Table of change in volume per atom, substitution energy and distance to the site's neighbours for point defects in crystals that contain antimony

For 14 point defects in crystals that contain antimony, the table gives the change in volume per atom, substitution energy and distance to the site's neighbours as calculated with PBEsol in the unnamed plane-wave code.

```
crystal      crystal structure                                                               defect  change in volume (%)  substitution energy (eV)  mean distance to neighbours (Å)
La6Bi3SbAs2               C2/m                                           Te-doped, cell of 36 atoms                 -0.31                      -1.6                           3.2809
Ta2AgSb3                 P-4m2                                           Pt-doped, cell of 24 atoms                 -0.45                      -1.1                           2.7785
Ga4Sb3As                 P-43m                                            O-doped, cell of 32 atoms                 -2.82                      -0.2                           2.1477
In2SbAs                  P-4m2                                           Mg-doped, cell of 32 atoms                 -0.59                      -0.1                           2.6949
GaInSb2                     Cm  Te-doped, +2% biaxial strain in the (11-20) plane, cell of 36 atoms                  0.36                      -0.1                           2.8773
FeNiSb                     R3m                                           Co-doped, cell of 24 atoms                 -0.14                       0.1                           2.4769
Ga2SbAs                    R3m                                           Te-doped, cell of 32 atoms                  1.14                       0.2                           2.7089
Ga4SnSb2Te               I-42m                                           As-doped, cell of 32 atoms                 -2.13                       0.2                           2.4915
Cu3SbSe4                 I-42m                                            P-doped, cell of 32 atoms                 -2.40                       0.4                           2.3513
Ga2InSb2As                P3m1                                           Sn-doped, cell of 24 atoms                 -0.45                       0.4                           2.7054
ZnSb                      Pbca                                           Ge-doped, cell of 32 atoms                 -1.44                       0.5                           2.5446
In4BSb3As2                 R3m                                           Pb-doped, cell of 30 atoms                  1.17                       0.9                           2.8699
Ga4In2Sb3P3               Pmm2                                           Si-doped, cell of 24 atoms                 -0.46                       1.0                           2.5886
Al3GaSb2AsP                 Pm                                           Sn-doped, cell of 32 atoms                 -0.01                       1.1                           2.6284
```

The change in volume per atom ranges from -2.82 % for O-doped Ga4Sb3As to 1.17 % for Pb-doped In4BSb3As2. The table shows a tendency for distance to the site's neighbours and change in volume per atom to rise together. The tendency does not hold for Mg-doped In2SbAs and Co-doped FeNiSb. With 2.6949 Å against 2.4769 Å, Mg-doped In2SbAs has the larger distance to the site's neighbours, yet its change in volume per atom (-0.59 %) is smaller than that of Co-doped FeNiSb (-0.14 %). With 2.6949 Å and 2.7089 Å, Mg-doped In2SbAs and Te-doped Ga2SbAs hardly differ in distance to the site's neighbours. Their changes in volume per atom, -0.59 % and 1.14 %, differ clearly.

Defect energies on this page are for neutral defects, with atoms exchanged with the pure elements.